This exercise uses 12 crystals that contain lanthanum. Their mean nearest-neighbour distance, elastic constant C13 and elastic constant C12 come from calculations with MACE-MPA-0 in MACE 0.3.16.

```json
[
  {"crystal": "Li3LaMn2", "structure": "P6/mmm", "mean nearest-neighbour distance (Å)": 2.76, "C13 (GPa)": 18.3, "C12 (GPa)": 30.0},
  {"crystal": "LiLa2ZnTl2", "structure": "P-6m2", "mean nearest-neighbour distance (Å)": 3.04, "C13 (GPa)": 23.4, "C12 (GPa)": 29.1},
  {"crystal": "CaLa2CdAg4", "structure": "P4/mmm", "mean nearest-neighbour distance (Å)": 3.21, "C13 (GPa)": 38.1, "C12 (GPa)": 35.1},
  {"crystal": "La4P2O3", "structure": "P-6m2", "mean nearest-neighbour distance (Å)": 2.57, "C13 (GPa)": 62.8, "C12 (GPa)": 77.2},
  {"crystal": "LaScIn2O6", "structure": "P-6m2", "mean nearest-neighbour distance (Å)": 2.19, "C13 (GPa)": 65.2, "C12 (GPa)": 170.4},
  {"crystal": "LaZnPO", "structure": "R-3m", "mean nearest-neighbour distance (Å)": 2.43, "C13 (GPa)": 65.6, "C12 (GPa)": 72.5},
  {"crystal": "LaCuPO", "structure": "R-3m", "mean nearest-neighbour distance (Å)": 2.37, "C13 (GPa)": 74.9, "C12 (GPa)": 85.9},
  {"crystal": "LaNdB4C4", "structure": "P4/m", "mean nearest-neighbour distance (Å)": 1.78, "C13 (GPa)": 83.1, "C12 (GPa)": 230.7},
  {"crystal": "La4Zr3O12", "structure": "R-3", "mean nearest-neighbour distance (Å)": 2.17, "C13 (GPa)": 86.7, "C12 (GPa)": 132.6},
  {"crystal": "LaYIn2O6", "structure": "P3m1", "mean nearest-neighbour distance (Å)": 2.29, "C13 (GPa)": 90.3, "C12 (GPa)": 175.2},
  {"crystal": "LaNbGe2O8", "structure": "I-4m2", "mean nearest-neighbour distance (Å)": 1.86, "C13 (GPa)": 120.6, "C12 (GPa)": 53.2},
  {"crystal": "KLaTiRuO6", "structure": "P4/mmm", "mean nearest-neighbour distance (Å)": 2.13, "C13 (GPa)": 128.0, "C12 (GPa)": 117.7}
]
```

As a rule, the mean nearest-neighbour distance is smaller in the crystals whose elastic constant C13 is higher. The rule is not strict. Compare CaLa2CdAg4 and Li3LaMn2. The elastic constant C13 is higher for CaLa2CdAg4, 38.1 GPa against 18.3 GPa. Still, the mean nearest-neighbour distance of CaLa2CdAg4 is larger, 3.21 Å against 2.76 Å. Of all the crystals, CaLa2CdAg4 has the largest mean nearest-neighbour distance. It is 3.21 Å. At the other end stands LaNdB4C4, with 1.78 Å.

The calculations say nothing about whether each crystal can actually be made. Some of them exist only on paper.